Calculated mean nearest-neighbour distance, Fermi velocity, density and density of states near the Fermi level, crystals that contain tungsten

9 crystals that contain tungsten, each with its mean nearest-neighbour distance, Fermi velocity, density and density of states near the Fermi level. The numbers come from my vdW-DF-C09 calculations in SIESTA.

| crystal | mean nearest-neighbour distance (Å) | mean Fermi velocity (×10⁵ m/s) | density (g/cm³) | DOS within 0.2 eV of the Fermi level (states/eV per atom) |
|---|---|---|---|---|
| AlWN2 (P-3m1) | 2.068 | 7.224 | 10.65 | 0.24 |
| WP (WC type) | 2.459 | 6.874 | 12.32 | 0.38 |
| WMo (CsCl type) | 2.729 | 6.444 | 14.85 | 0.51 |
| NbWC (P3m1) | 2.143 | 6.291 | 12.20 | 0.36 |
| RuW (WC type) | 2.731 | 5.167 | 16.15 | 0.80 |
| RhW (WC type) | 2.727 | 4.903 | 16.25 | 0.85 |
| WC (R3m) | 2.183 | 4.515 | 15.63 | 0.42 |
| RhW (CsCl type) | 2.691 | 4.055 | 15.86 | 1.66 |
| VWC2 (Pmm2) | 2.143 | 3.036 | 10.97 | 0.72 |

Crystals with a higher density mostly have a larger mean nearest-neighbour distance too. RhW (CsCl type) and WMo go against this. RhW (CsCl type) has the higher density (15.86 g/cm³ against 14.85 g/cm³), yet its mean nearest-neighbour distance is smaller: 2.691 Å against 2.729 Å. Of all entries, RhW (WC type) has the highest density (16.25 g/cm³) and AlWN2 the lowest (10.65 g/cm³).